**Computed density of states near the Fermi level and work function of films with (100) faces**

I ran r2SCAN calculations in the unnamed code for 11 films with (100) faces, and the table gives their density of states near the Fermi level and work function. The crystal structures used here had been relaxed beforehand with LDA.

```
crystal         crystal structure                    film  DOS within 0.2 eV of the Fermi level (states/eV per atom)  work function (eV)
Hf4CN2(100)                I4/mmm                  11.2 Å                                                       0.46                 2.9
ZrHfC(100)                 Pmn2_1                   8.3 Å                                                       0.61                 3.1
SrLaCuO4(100)                I4mm                   9.5 Å                                                       0.27                 4.0
HfAl3(100)                 I4/mmm                   3.9 Å                                                       0.49                 4.1
TaNbN2(100)                  Imm2                   8.7 Å                                                       0.48                 4.4
CoGe(100)                    C2/m                  11.3 Å                                                       0.60                 4.5
TiCoNiSi6(100)               I4mm                   5.4 Å                                                       0.44                 4.7
NiGe(100)                    Pnma                   7.9 Å                                                       0.53                 4.8
Cu3Pt(100)                   P2/m                  12.6 Å                                                       0.40                 4.9
Ir5Ru(100)                   C2/m                   4.4 Å                                                       1.27                 5.4
Mn2SeO3(100)                    –  9 Å, Se at the surface                                                       0.30                 5.5
```

The density of states near the Fermi level is highest for Ir5Ru(100) (1.27 states/eV per atom) and lowest for SrLaCuO4(100) (0.27 states/eV per atom). In this table, the density of states near the Fermi level and the work function show no clear relation.